For 17 crystals with the wurtzite structure, the table gives the shear modulus, elastic constant C11 and lattice parameter c. The calculations used PET-OMAD-S as implemented in UPET.

| crystal | shear modulus (GPa) | C11 (GPa) | c (Å) |
|---|---|---|---|
| HgTe | 9.97 | 51.28 | 7.5629 |
| MgTe | 11.52 | 52.14 | 7.4103 |
| GaBi | 17.14 | 63.27 | 7.3660 |
| HgSe | 12.63 | 66.71 | 7.0960 |
| InAs | 24.31 | 86.51 | 7.0669 |
| CuI | 15.65 | 69.45 | 6.9129 |
| HgS | 13.30 | 76.43 | 6.7766 |
| CdS | 16.61 | 83.30 | 6.7163 |
| ZnS | 35.04 | 125.46 | 6.2086 |
| CuS | 18.12 | 109.68 | 6.0758 |
| BeS | 63.64 | 183.13 | 5.6312 |
| BP | 137.56 | 359.83 | 5.2794 |
| ZnO | 38.40 | 196.61 | 5.2181 |
| SiC | 186.16 | 490.25 | 5.0499 |
| MgO | 41.48 | 192.10 | 5.0411 |
| AlN | 117.05 | 370.09 | 4.9854 |
| BeO | 143.07 | 413.68 | 4.3779 |

At 186.16 GPa, the shear modulus of SiC is the highest in the set. The shear modulus of HgTe is the lowest, at 9.97 GPa. The shear modulus and the elastic constant C11 tend to rise together.

For GaBi and HgS the order is not as expected. GaBi has a higher shear modulus (17.14 GPa against 13.30 GPa) and a lower elastic constant C11 (63.27 GPa against 76.43 GPa). The shear modulus decreases steadily down the group (ZnS 35.04 GPa, CdS 16.61 GPa, HgS 13.30 GPa).